**Results for crystals with the rock-salt structure, lattice parameter a and density**

For 9 crystals with the rock-salt structure, lattice parameter a and density were computed with B3LYP, using VASP 6.6.1, and are collected below. Mean atomic mass comes from the chemical formula, not from the calculations.

| crystal | a (Å) | density (g/cm³) | mean atomic mass (u) |
|---|---|---|---|
| PbTe | 6.66 | 7.52 | 167.40 |
| BaS | 6.52 | 4.05 | 84.70 |
| KCl | 6.40 | 1.89 | 37.27 |
| PbSe | 6.29 | 7.63 | 143.09 |
| PbS | 6.08 | 7.07 | 119.63 |
| InP | 5.59 | 5.55 | 72.90 |
| ScS | 5.26 | 3.52 | 38.51 |
| SrO | 5.21 | 4.87 | 51.81 |
| MnO | 4.50 | 5.17 | 35.47 |

As a rule, though with exceptions, the mean atomic mass is higher in crystals whose lattice parameter a is larger. Not every pair follows the tendency. The lattice parameter a of KCl is larger than that of InP (6.40 Å versus 5.59 Å), while its mean atomic mass of 37.27 u is lower than the 72.90 u of InP. A further pair goes against the trend as well. Compared with PbSe, BaS has the larger lattice parameter a, 6.52 Å against 6.29 Å, but its mean atomic mass, at 84.70 u, is lower than the 143.09 u of PbSe.